Mean nearest-neighbour distance and minimum direct gap across crystals that contain oxygen

Here are 8 crystals that contain oxygen, each with its mean nearest-neighbour distance and minimum direct gap. The numbers come from calculations with AM05, run in SIESTA 5.4.2.

| crystal | mean nearest-neighbour distance (Å) | minimum direct gap (eV) |
|---|---|---|
| Ba3SrTa2O9 (P-3m1) | 2.17 | 3.46 |
| TaNbO5 (Immm) | 1.93 | 1.90 |
| MgZnO2 (Cm) | 1.98 | 1.90 |
| ScTaO4 (I-4m2) | 1.99 | 2.94 |
| RbLi2CuO2 (I4mm) | 2.06 | 3.03 |
| Cu3AgO2 (R-3m) | 1.90 | 0.77 |
| Ba2ZrHfO6 (P4/mmm) | 2.26 | 3.40 |
| La5AlO9 (P3m1) | 2.31 | 2.70 |

Look down the table, and a pattern appears. A larger mean nearest-neighbour distance generally goes with a larger minimum direct gap. La5AlO9 and Ba3SrTa2O9 go against this tendency. La5AlO9 has the larger mean nearest-neighbour distance, 2.31 Å against 2.17 Å. Yet its minimum direct gap is smaller, 2.70 eV against 3.46 eV. Of all the crystals here, La5AlO9 has the largest mean nearest-neighbour distance, at 2.31 Å. Cu3AgO2 has the smallest, at 1.90 Å.